Overview of distance to the site's neighbours and change in volume per atom for point defects in crystals that contain tin

For 14 point defects in crystals that contain tin we calculated the distance to the site's neighbours and change in volume per atom with PET-OMat-S+D3(BJ) in UPET, and the results are in the table below.

```
crystal     crystal structure                      defect  mean distance to neighbours (Å)  change in volume (%)
SiGeSnN4                   Cc  Nb-doped, cell of 28 atoms                            1.944                −0.556
ZrSnSeS3                 P3m1  Cl-doped, cell of 24 atoms                            2.761                −0.567
PtSnSe2S2                P3m1   P-doped, cell of 36 atoms                            2.361                −0.908
Sn3SeS5                  P3m1                      20% Sb                            3.090                 4.054
Si3Ge3Sn2                P3m1                      25% In                            2.610                −0.375
TiSn2Se4S2               P3m1                      25% Nb                            2.529                −3.007
Si5SnN8                    Pm  Se-doped, cell of 28 atoms                            2.305                 0.167
ZnSnO3                    R-3  In-doped, cell of 40 atoms                            2.188                 0.501
SiSn6O8                 F-43m  Pb-doped, cell of 30 atoms                            2.247                 1.002
Ge2SnN4                   R3m  Al-doped, cell of 28 atoms                            1.966                 0.071
SnS2                    Fd-3m                    12.5% Al                            2.453                −1.917
Sn5Se6S4                P-3m1                       25% P                            2.541                −1.907
Ga2SnI6                    R3  In-doped, cell of 36 atoms                            3.412                 1.226
Sn4Se7S                  P3m1  Te-doped, cell of 36 atoms                            2.902                 0.821
```

The change in volume per atom and the distance to the site's neighbours show no obvious trend against each other in this set. Nb-doped SiGeSnN4 and Cl-doped ZrSnSeS3 have nearly the same change in volume per atom (−0.556 % and −0.567 %), but clearly different distances to the site's neighbours (1.944 Å and 2.761 Å).